Computed change in volume per atom, substitution energy, distance to the site's neighbours and density of states near the Fermi level across point defects in crystals that contain tungsten

The calculations used PBE+D3(BJ) in VASP and cover 10 point defects in crystals that contain tungsten. For each, the table gives the change in volume per atom, substitution energy, distance to the site's neighbours and density of states near the Fermi level.

```
crystal    crystal structure                                                                defect  change in volume (%)  substitution energy (eV)  mean distance to neighbours (Å)  DOS within 0.4 eV of the Fermi level (states/eV per atom)
VWTe2S2                P-6m2                                            In-doped, cell of 24 atoms                 3.834                       1.7                             2.87                                                        0.3
TaW3Se4S4               P3m1                                            In-doped, cell of 36 atoms                 2.381                       4.1                             2.68                                                        0.3
NbW2MoS8                P3m1                                            In-doped, cell of 36 atoms                 2.195                       4.6                             2.61                                                        0.3
TaWS4                  P-6m2                                            As-doped, cell of 24 atoms                 0.403                       2.4                             2.64                                                        0.4
TaWSe2S2               P-6m2                                            Br-doped, cell of 24 atoms                 0.295                       1.3                             2.63                                                        0.4
ZrWS4                  P-6m2                                            In-doped, cell of 24 atoms                -0.298                       3.9                             2.60                                                        0.2
NbWMo2S8                Pmm2                                             P-doped, cell of 24 atoms                -0.418                       2.0                             2.43                                                        0.3
HfWTe2S2               P-6m2                                             P-doped, cell of 24 atoms                -1.288                       0.3                             3.28                                                        0.4
TaWSe4                 P-6m2  Cl-doped, +0.5% biaxial strain in the (0001) plane, cell of 24 atoms                -1.379                       0.5                             2.49                                                        0.4
NbWS4                  P-6m2                                             V-doped, cell of 24 atoms                -1.407                       0.5                             2.37                                                        0.3
```

A larger change in volume per atom generally goes with a higher substitution energy, although not in every case. A departure from this pattern appears for In-doped VWTe2S2 and In-doped ZrWS4. The change in volume per atom is larger for In-doped VWTe2S2 (3.834 %) than for In-doped ZrWS4 (-0.298 %), yet the substitution energy is lower for In-doped VWTe2S2 (1.7 eV) than for In-doped ZrWS4 (3.9 eV). The same kind of deviation occurs for Br-doped TaWSe2S2 and P-doped NbWMo2S8. Br-doped TaWSe2S2 shows the larger change in volume per atom of the two, 0.295 % compared with -0.418 %. Its substitution energy is still lower than that of P-doped NbWMo2S8, 1.3 eV compared with 2.0 eV. Of all crystals listed, In-doped NbW2MoS8 has the highest substitution energy (4.6 eV), while P-doped HfWTe2S2 has the lowest substitution energy (0.3 eV). The defects considered are neutral. Defect energies are given for atoms exchanged with the pure elements.